# Crystals of space group P4mm: minimum optical phonon frequency, volume per atom and maximum zone-centre phonon frequency without LO shift

A table of 17 crystals of space group P4mm is given below, with the minimum optical phonon frequency, volume per atom and maximum zone-centre phonon frequency without LO shift of each. These quantities were computed with PET-MAD-S 1.6, and UPET 0.3.1 was used for the calculations.

```
crystal      min. optical phonon at Γ (cm⁻¹)  volume per atom (Å³)  max. phonon at Γ, no LO shift (cm⁻¹)
ZrHfN2                                 65.11                  11.9                                 506.3
Ta3WMo4N4                              57.87                  12.3                                 636.2
KNbO3                                -122.25                  13.1                                 603.9
ReMoO6                                -29.30                  13.5                                 900.5
MgV3Cu3Pd                             112.94                  13.6                                 358.1
Ti2TaAl10W3                            61.64                  15.4                                 374.7
Ag3Au2Pd3                              71.13                  16.5                                 183.1
AlAg2Ir2As                             52.24                  17.0                                 376.2
Cu2GeBiP                              -27.32                  19.9                                 241.3
SnPbCl2F2                             -81.07                  20.0                                 287.2
Zr2Ge2PI                               77.23                  21.6                                 263.3
Na2Au2TeSe                            -60.86                  23.6                                 162.5
ZnSn2Pb3S6                           -156.01                  25.1                                 338.0
K2Ag2TeSe                              38.30                  28.2                                 139.0
ZnSn2Pb2Te5                           -70.37                  31.2                                 152.3
HgSn2Pb2Te5                           -41.37                  32.2                                 125.3
CsTlBrF                                21.68                  36.2                                 221.5
```

The largest volume per atom in the table is found for CsTlBrF (36.2 Å³), and the smallest volume per atom for ZrHfN2 (11.9 Å³). In general, the maximum zone-centre phonon frequency without LO shift tends to be lower where the volume per atom is larger. This is a tendency, not a strict rule. An exception to this tendency is formed by ZnSn2Pb3S6 and Ag3Au2Pd3. The volume per atom of ZnSn2Pb3S6 is larger (25.1 Å³ against 16.5 Å³), yet its maximum zone-centre phonon frequency without LO shift (338.0 cm⁻¹) is higher than that of Ag3Au2Pd3 (183.1 cm⁻¹). If only the 4 crystals that contain tellurium are considered, a mean volume per atom of 28.8 Å³ is obtained, compared with 18.2 Å³ for the remaining crystals.

Some frequencies in the table are printed with a minus sign. These are imaginary frequencies, and their presence shows that the structure cannot be stable in this form.